### Distance to the site's neighbours, density of states near the Fermi level, substitution energy and change in volume per atom across point defects in crystals that contain sulfur

For 7 point defects in crystals that contain sulfur I calculated the distance to the site's neighbours, density of states near the Fermi level, substitution energy and change in volume per atom with r2SCAN+D3(BJ), using the unnamed code, and collected the results below.

| crystal | crystal structure | defect | mean distance to neighbours (Å) | DOS within 0.4 eV of the Fermi level (states/eV per atom) | substitution energy (eV) | change in volume (%) |
|---|---|---|---|---|---|---|
| W3MoTe4S4 | Pm | Br-doped, cell of 24 atoms | 2.60 | 0.263 | 0.904 | 2.19 |
| TaS2 | R-3m | O-doped, cell of 24 atoms | 2.08 | 0.447 | −1.660 | −1.23 |
| Pt4Te7S | P3m1 | Bi-doped, cell of 36 atoms | 2.76 | 0.329 | −0.100 | 0.29 |
| Hf2TaSnS8 | P3m1 | La-doped, cell of 48 atoms | 2.74 | 0.264 | 1.873 | 1.61 |
| Hf2TeSeS2 | P3m1 | Y-doped, cell of 24 atoms | 2.74 | 0.205 | −0.353 | 0.54 |
| TiPdMoS6 | Cm | Sb-doped, cell of 27 atoms | 2.77 | 0.266 | 0.873 | 1.52 |
| ReW3SeS7 | P3m1 | F-doped, cell of 36 atoms | 2.28 | 0.298 | 0.064 | −1.20 |

The density of states near the Fermi level runs from 0.205 states/eV per atom for Y-doped Hf2TeSeS2 up to 0.447 states/eV per atom for O-doped TaS2. Change in volume per atom and density of states near the Fermi level tend to move in opposite directions here. The crystals with a larger change in volume per atom mostly show a lower density of states near the Fermi level. La-doped Hf2TaSnS8 and Y-doped Hf2TeSeS2 go against this. La-doped Hf2TaSnS8 has the larger change in volume per atom of the two (1.61 % against 0.54 %), yet its density of states near the Fermi level is higher: 0.264 states/eV per atom against 0.205 states/eV per atom.

The defects are neutral, and their energies refer to atoms exchanged with the pure elements.